## Calculated change in volume per atom and distance to the site's neighbours of point defects in crystals that contain selenium

Each of the 9 point defects in crystals that contain selenium below is given with its change in volume per atom and distance to the site's neighbours. These were calculated with SevenNet-0 in SevenNet.

```
crystal,crystal structure,defect,change in volume (%),mean distance to neighbours (Å)
ZnCd4Se5,I-4m2,20% P,-1.061,2.55
Bi2SeO2,I4/mmm,"Ge-doped, cell of 25 atoms",-0.883,2.11
Al2Se3,R3,"P-doped, cell of 40 atoms",-0.842,2.44
SnSe,rock salt,"Cu-doped, cell of 32 atoms",-0.185,2.82
NiAsSe,P2_13,"Ge-doped, cell of 24 atoms",-0.127,2.46
ZnCd3Se2S2,P3m1,"Cl-doped, cell of 32 atoms",0.395,2.80
CdPb2SeS2,P3m1,"In-doped, cell of 24 atoms",0.434,2.81
BeCdTeSe,P3m1,"Br-doped, cell of 36 atoms",0.728,2.83
MgCdSn2Se4,Cmmm,12.5% Cl,3.842,3.07
```

The change in volume per atom is largest for MgCdSn2Se4 with 12.5% Cl (3.842 %) and smallest for ZnCd4Se5 with 20% P (-1.061 %). The change in volume per atom and the distance to the site's neighbours tend to go together. A larger change in volume per atom usually comes with a larger distance to the site's neighbours. An exception is P-doped Al2Se3. It has a larger change in volume per atom than ZnCd4Se5 with 20% P (-0.842 % and -1.061 %), yet a smaller distance to the site's neighbours (2.44 Å and 2.55 Å).